## Point defects in crystals that contain selenium: change in volume per atom and distance to the site's neighbours

This table holds calculated change in volume per atom and distance to the site's neighbours for 10 point defects in crystals that contain selenium. The method was PBE+D3(BJ), and the program was VASP.

```
crystal     crystal structure                                                               defect  change in volume (%)  mean distance to neighbours (Å)
WSeS                    P-6m2                                            N-doped, cell of 24 atoms                  −1.2                            1.995
MgAl2Se2S2               R-3m  P-doped, −2.4% biaxial strain in the (0001) plane, cell of 28 atoms                  −0.3                            2.316
Pt2TeSe2S                  Pm                                           As-doped, cell of 24 atoms                  −0.2                            2.543
MoSe2                P6_3/mmc   Ta-doped, −2% biaxial strain in the (0001) plane, cell of 24 atoms                  −0.2                            2.546
Hf4Te3Se5                  Cm                                                                20% P                  −3.8                            2.561
ReSeS                     P-1                                                             8.33% Cl                   0.5                            2.562
Bi2TeSe                  P3m1                                            S-doped, cell of 36 atoms                  −0.5                            2.811
ZrHf3Se5S3               P3m1                                           Bi-doped, cell of 36 atoms                   1.8                            2.814
Se                     P3_121                                                             11.1% Br                   3.7                            2.906
NbWTeSe3                 P3m1                                           In-doped, cell of 24 atoms                   1.1                            2.908
```

Of all entries, In-doped NbWTeSe3 shows the largest distance to the site's neighbours, 2.908 Å. At the other end is N-doped WSeS, with 1.995 Å. In most cases, where the change in volume per atom is larger, the distance to the site's neighbours is larger. P-doped MgAl2Se2S2 goes against this. Its change in volume per atom is larger than that of Hf4Te3Se5 with 20% P (−0.3 % against −3.8 %). Yet its distance to the site's neighbours is smaller (2.316 Å against 2.561 Å). Group 1: the 5 crystals that contain sulfur, mean distance to the site's neighbours 2.446 Å. Group 2: all others, mean distance to the site's neighbours 2.746 Å.